Calculations with PBE, run in SIESTA 5.4.2, provide the density and mean nearest-neighbour distance of the 11 crystals of space group P3m1 that contain platinum below.

```
crystal,density (g/cm³),mean nearest-neighbour distance (Å)
Al4Ni3Cu2Pt,7.08,2.420
PtTeS,9.01,2.572
Ni2PdPtSi2,9.77,2.353
CoNi2PtSi2,9.97,2.387
PdPtSbAs,10.32,2.703
CdPdPtSb,10.66,2.755
AlCuPt,11.00,2.590
NiCuPt,13.38,2.554
CuAgPt,13.43,2.682
AgPt,15.28,2.819
CuAgPtIr,15.41,2.719
```

- The table shows a tendency for the mean nearest-neighbour distance to be larger when the density is higher.
- Against the trend, the mean nearest-neighbour distance of NiCuPt is smaller than that of PdPtSbAs, 2.554 Å against 2.703 Å, although its density is higher, 13.38 g/cm³ against 10.32 g/cm³.
- Another exception appears with CdPdPtSb and CuAgPt. Although CuAgPt has the higher density, 13.43 g/cm³ compared with 10.66 g/cm³ for CdPdPtSb, its mean nearest-neighbour distance of 2.682 Å is smaller than that of CdPdPtSb, which is 2.755 Å.
- CuAgPtIr shows the highest density in the table, at 15.41 g/cm³, while Al4Ni3Cu2Pt shows the lowest density, at 7.08 g/cm³.